# Calculated values for chlorine-doped crystals: distance to the site's neighbours and change in volume per atom

For 14 chlorine-doped crystals, the distance to the site's neighbours and change in volume per atom were computed with SevenNet using SevenNet-l3i5. The values are collected in the table below.

```
crystal,crystal structure,defect,mean distance to neighbours (Å),change in volume (%)
NaF,rock salt,"Cl-doped, cell of 32 atoms",2.5787,5.59
CsAlO2,Fd-3m,"Cl-doped, cell of 32 atoms",2.3100,4.81
LiMg6MnO8,P4/mmm,"Cl-doped, cell of 32 atoms",2.3263,4.38
InBO3,R-3c,"Cl-doped, cell of 40 atoms",1.8254,4.21
Mg3AlGaO6,R3m,"Cl-doped, cell of 44 atoms",2.1235,4.00
CaF2,fluorite,"Cl-doped, cell of 48 atoms",2.6431,2.77
Ba3SrTa2O9,P6_3/m,"Cl-doped, cell of 30 atoms",3.0243,2.68
ThO2,I4/mmm,"Cl-doped, −2% biaxial strain in the (001) plane, cell of 24 atoms",2.5590,2.67
Al2CS,R3m,"Cl-doped, cell of 28 atoms",2.5486,1.80
Mg2ZnCdS4,Pm,"Cl-doped, cell of 32 atoms",2.7365,1.67
CsAg3S2,C2/m,"Cl-doped, cell of 36 atoms",3.0555,0.96
MgZnSe2,P3m1,"Cl-doped, cell of 36 atoms",2.7469,0.59
Cd2HgSe3,I-4m2,"Cl-doped, cell of 30 atoms",2.8477,0.57
MgCd2Te3,P3m1,"Cl-doped, cell of 24 atoms",2.9667,-0.53
```

The distance to the site's neighbours ranges from 1.8254 Å for Cl-doped InBO3 to 3.0555 Å for Cl-doped CsAg3S2. Where the change in volume per atom is larger, the distance to the site's neighbours is usually smaller. A comparison of Cl-doped NaF with Cl-doped Mg3AlGaO6 runs the other way. With 5.59 % against 4.00 %, the change in volume per atom of Cl-doped NaF is larger, while its distance to the site's neighbours, 2.5787 Å against 2.1235 Å, is larger. A mean distance to the site's neighbours of 2.3614 Å holds for the 6 crystals that contain oxygen, and one of 2.7655 Å for all other entries.